The following table contains the density of states near the Fermi level and volume per atom of 7 crystals that contain carbon. None of the values are measured. They were obtained from calculations with r2SCAN+rVV10+SOC in the unnamed code. The mean atomic mass is not a result of the calculations. It follows directly from the chemical formula.

| crystal | DOS within 0.2 eV of the Fermi level (states/eV per atom) | mean atomic mass (u) | volume per atom (Å³) |
|---|---|---|---|
| NbSiC2 (P6_3mc) | 0.382 | 36 | 12.25 |
| Zr4CN3 (I4/mmm) | 0.274 | 52 | 12.25 |
| Hf3C2N (I4/mmm) | 0.182 | 96 | 12.09 |
| MoSiC2 (P6_3mc) | 0.309 | 37 | 11.57 |
| WSiC2 (P6_3mc) | 0.321 | 59 | 11.56 |
| Mo6BC3 (Amm2) | 0.537 | 62 | 11.04 |
| Ti6BC3 (Amm2) | 0.788 | 33 | 10.83 |

As a rule, though not without exceptions, the crystals whose volume per atom is larger are those whose density of states near the Fermi level is lower. Not every pair follows this rule. With 12.25 Å³ against 11.57 Å³, NbSiC2 has a larger volume per atom than MoSiC2, but its density of states near the Fermi level is higher: 0.382 states/eV per atom compared with 0.309 states/eV per atom. In this set, Ti6BC3 stands at the top in density of states near the Fermi level, with 0.788 states/eV per atom, and Hf3C2N at the bottom, with 0.182 states/eV per atom.